The following values of density and effective hole mass were computed for 11 crystals of two elements. All calculations were performed with PBE+D3 in GPAW.

```
crystal               density (g/cm³)  hole mass (mₑ)
AuBr (P4_2/ncm)                  8.34           0.717
Li2S (antifluorite)              1.71           0.711
Li2Se (antifluorite)             2.99           0.567
AuI (P4_2/ncm)                   8.31           0.530
BN (zinc blende)                 3.49           0.523
SiC (zinc blende)                3.18           0.492
Li2Te (antifluorite)             3.57           0.453
AlP (wurtzite)                   2.34           0.441
GaP (wurtzite)                   3.99           0.243
GaSe (R3m)                       4.90           0.216
InP (wurtzite)                   4.70           0.147
```

Of the crystals listed, AuBr has the largest effective hole mass (0.717 mₑ), while InP has the smallest effective hole mass (0.147 mₑ). When the density is compared with the effective hole mass, no consistent pattern is found for these crystals. If the crystals that contain phosphorus are taken separately, 3 in number, their mean effective hole mass is found to be 0.277 mₑ, compared with 0.526 mₑ for the remainder.